Formation energy, volume per atom, density and effective electron mass of crystals that contain tin from calculation

The following table reports calculated formation energy, volume per atom, density and effective electron mass for 14 crystals that contain tin, obtained with PBEsol in VASP 6.6.1.

```json
[
  {"crystal": "ZrTi2SnO8", "structure": "P-4m2", "formation energy (eV/atom)": -2.788, "volume per atom (Å³)": 10.470, "density (g/cm³)": 5.73, "electron mass (mₑ)": 1.163},
  {"crystal": "Zr2GeSnO8", "structure": "Amm2", "formation energy (eV/atom)": -2.516, "volume per atom (Å³)": 11.023, "density (g/cm³)": 6.30, "electron mass (mₑ)": 0.303},
  {"crystal": "Ba3SrSn2O8", "structure": "Cm", "formation energy (eV/atom)": -2.490, "volume per atom (Å³)": 15.886, "density (g/cm³)": 6.46, "electron mass (mₑ)": 0.384},
  {"crystal": "Si3SnO8", "structure": "Pmmm", "formation energy (eV/atom)": -2.395, "volume per atom (Å³)": 8.982, "density (g/cm³)": 5.10, "electron mass (mₑ)": 0.353},
  {"crystal": "SrCaSn2O6", "structure": "Fm-3m", "formation energy (eV/atom)": -2.247, "volume per atom (Å³)": 13.226, "density (g/cm³)": 5.79, "electron mass (mₑ)": 0.208},
  {"crystal": "KLaSn2O6", "structure": "P4/mmm", "formation energy (eV/atom)": -2.237, "volume per atom (Å³)": 13.396, "density (g/cm³)": 6.34, "electron mass (mₑ)": 0.210},
  {"crystal": "KLaSn2O6", "structure": "I-42m", "formation energy (eV/atom)": -2.211, "volume per atom (Å³)": 13.241, "density (g/cm³)": 6.41, "electron mass (mₑ)": 0.322},
  {"crystal": "SiSn3O8", "structure": "P2/m", "formation energy (eV/atom)": -1.945, "volume per atom (Å³)": 11.079, "density (g/cm³)": 6.40, "electron mass (mₑ)": 0.220},
  {"crystal": "SiSn3O8", "structure": "Pmm2", "formation energy (eV/atom)": -1.930, "volume per atom (Å³)": 11.121, "density (g/cm³)": 6.37, "electron mass (mₑ)": 0.214},
  {"crystal": "Cs2SnBr4Cl2", "structure": "I4/mmm", "formation energy (eV/atom)": -1.471, "volume per atom (Å³)": 33.818, "density (g/cm³)": 4.23, "electron mass (mₑ)": 0.404},
  {"crystal": "Cs2SnBr5Cl", "structure": "I4mm", "formation energy (eV/atom)": -1.443, "volume per atom (Å³)": 34.455, "density (g/cm³)": 4.39, "electron mass (mₑ)": 0.366},
  {"crystal": "Zr2NiPtSn2", "structure": "R3m", "formation energy (eV/atom)": -0.896, "volume per atom (Å³)": 19.972, "density (g/cm³)": 9.33, "electron mass (mₑ)": 0.841},
  {"crystal": "ZrSi2GeSn2N8", "structure": "Pm", "formation energy (eV/atom)": -0.540, "volume per atom (Å³)": 13.542, "density (g/cm³)": 4.99, "electron mass (mₑ)": 0.286},
  {"crystal": "SrSn6N8", "structure": "Imm2", "formation energy (eV/atom)": 0.059, "volume per atom (Å³)": 18.390, "density (g/cm³)": 5.49, "electron mass (mₑ)": 0.517}
]
```

The volume per atom and the formation energy are positively correlated: where the volume per atom is larger, the formation energy is usually higher too. For Ba3SrSn2O8 and SiSn3O8 (P2/m) the trend is reversed: Ba3SrSn2O8 has the larger volume per atom of the two (15.886 Å³ against 11.079 Å³), while its formation energy is lower (−2.490 eV/atom against −1.945 eV/atom). The volume per atom of KLaSn2O6 (P4/mmm) (13.396 Å³) is close to that of ZrSi2GeSn2N8 (13.542 Å³), while the formation energy of KLaSn2O6 (P4/mmm) (−2.237 eV/atom) departs clearly from that of ZrSi2GeSn2N8 (−0.540 eV/atom). Separating the 9 crystals that contain oxygen from the rest gives mean values of the volume per atom of 12.047 Å³ and 24.035 Å³, respectively.